**Point defects in crystals that contain hafnium: maximum shift of a host atom and density of states near the Fermi level**

For 11 point defects in crystals that contain hafnium, the maximum shift of a host atom and density of states near the Fermi level were calculated with PBEsol using the unnamed plane-wave code, and the results are collected in the table below.

```
crystal      crystal structure                                               defect  max. shift of a host atom (Å)  DOS within 0.4 eV of the Fermi level (states/eV per atom)
Hf8C5                     R-3m            C vacancy (site 3 of 3), cell of 25 atoms                          0.056                                                      0.447
Hf4Ti3IrSi8                 Pm    Hf-on-Ti antisite (site 1 of 3), cell of 32 atoms                          0.064                                                      0.429
HfTi4N5                   R-3m            N vacancy (site 2 of 3), cell of 39 atoms                          0.069                                                      0.394
Hf4TiC5                   R-3m                         Ti vacancy, cell of 39 atoms                          0.082                                                      0.252
HfTaC2                    R-3m                     H interstitial, cell of 29 atoms                          0.084                                                      0.260
Zr3HfC4                  Pm-3m  C vacancy (next to 2 Hf and 4 Zr), cell of 31 atoms                          0.090                                                      0.215
HfZn2Ge                 P4/mmm                     C interstitial, cell of 33 atoms                          0.095                                                      0.324
Zr3HfN4                   Imm2                         Hf vacancy, cell of 31 atoms                          0.111                                                      0.270
HfTa4C5                   C2/m                     H interstitial, cell of 31 atoms                          0.120                                                      0.276
Hf3Ti3C2N4                  Cm   Ti vacancy (next to 3 C and 3 N), cell of 35 atoms                          0.154                                                      0.248
HfCo2              cubic Laves                     N interstitial, cell of 25 atoms                          0.455                                                      1.128
```

The density of states near the Fermi level and the maximum shift of a host atom do not appear to be related in any consistent way here. The maximum shift of a host atom ranges from 0.056 Å for the C vacancy in Hf8C5 up to 0.455 Å for the N interstitial in HfCo2.